None of the numbers below were measured. The minimum direct gaps of these 9 crystals of space group Cm were calculated with LDA in GPAW. The structures themselves were not relaxed in these calculations. That step had been done earlier with r2SCAN. The mean atomic mass is simply worked out from the formula, not calculated like the other properties.

| crystal | mean atomic mass (u) | minimum direct gap (eV) |
|---|---|---|
| Al5GaP6 | 32.5 | 1.8 |
| Cd4TeSeS2 | 90.0 | 0.2 |
| Si2GeC5 | 23.6 | 1.7 |
| ScAlO3 | 24.0 | 3.0 |
| Al5GaAs6 | 54.5 | 1.4 |
| Al5GaSb6 | 77.9 | 0.7 |
| YSc4GaN6 | 35.2 | 0.4 |
| ZnCd2Se2S | 80.0 | 0.5 |
| Al3GaO6 | 24.7 | 3.9 |

Crystals with a higher mean atomic mass tend to have a smaller minimum direct gap, though not in every case. The trend does not hold for Al5GaSb6 and YSc4GaN6. With 77.9 u against 35.2 u, Al5GaSb6 is the one whose mean atomic mass is higher, but its minimum direct gap is larger (0.7 eV against 0.4 eV). Among the 5 crystals that contain aluminium, the mean minimum direct gap is 2.2 eV. The remaining crystals average 0.7 eV. Of all the crystals here, Al3GaO6 has the largest minimum direct gap (3.9 eV) and Cd4TeSeS2 the smallest (0.2 eV). The series Al5GaP6 1.8 eV, Al5GaAs6 1.4 eV, Al5GaSb6 0.7 eV changes just one element, moving down a group, and the minimum direct gap decreases at every step.